### Calculated formation energy and net spin moment per atom for crystals that contain iron

This table gives the formation energy and net spin moment per atom of 12 crystals that contain iron. The values are results of calculations with PBE in GPAW 26.7.0. The column for mean atomic mass is taken from the formula alone, not from the calculations.

```
crystal	structure	formation energy (eV/atom)	net moment per atom (μB)	mean atomic mass (u)
FeCo2	CdI2 type	0.039	2.0	57.9
FeCo7	Cmm2	0.015	1.7	58.5
Al2Ga2Fe7	P-6m2	-0.070	1.3	53.1
FeCo3Ni3Pd5	P31m	0.052	1.0	78.4
Cr3In2Fe3	P-6m2	0.267	0.8	69.1
FeAg3	Fm-3m	0.332	0.8	94.9
Ti4Ga2Fe5Co	Amm2	-0.371	0.6	55.8
Ti2GaFe3	P6_3/mmc	-0.371	0.5	55.5
MnAlFe2	Heusler	-0.186	0.5	48.4
InFeO3	R32	-1.317	0.0	43.7
AlFe2BiO6	R3	-1.553	0.0	44.4
Fe2SeS	C222	-0.191	0.0	55.7
```

The 4 crystals that contain cobalt have a mean net spin moment per atom of 1.3 μB. For the others, the mean is 0.5 μB. On the whole, the formation energy is higher where the net spin moment per atom is larger. This is a tendency, not a law. FeCo7 is an exception. Its net spin moment per atom is larger than that of FeAg3 (1.7 μB against 0.8 μB). Yet its formation energy, 0.015 eV/atom, is lower than that of FeAg3, 0.332 eV/atom.